The table lists the effective electron masses of 8 crystals of three elements, calculated with PBE+D3 in VASP. The mean atomic mass requires no calculation, as the formula determines it.

```
crystal           mean atomic mass (u)  electron mass (mₑ)
B2SbP (R3m)                      43.59               0.314
GaAlN2 (P3m1)                    31.18               0.234
ZnCd3S4 (P-43m)                  66.36               0.135
Ga4AsP3 (Amm2)                   55.84               0.116
Ga4Te3Se (P3m1)                  92.58               0.111
In2SeS (R3m)                     85.17               0.110
ZnCd3Se4 (P-43m)                 89.81               0.066
In5AsP4 (I-4)                    77.29               0.029
```

Crystals with a higher mean atomic mass tend to have a smaller effective electron mass. Ga4Te3Se departs from this trend: its mean atomic mass of 92.58 u exceeds the 77.29 u of In5AsP4, yet its effective electron mass of 0.111 mₑ is larger than the 0.029 mₑ of In5AsP4.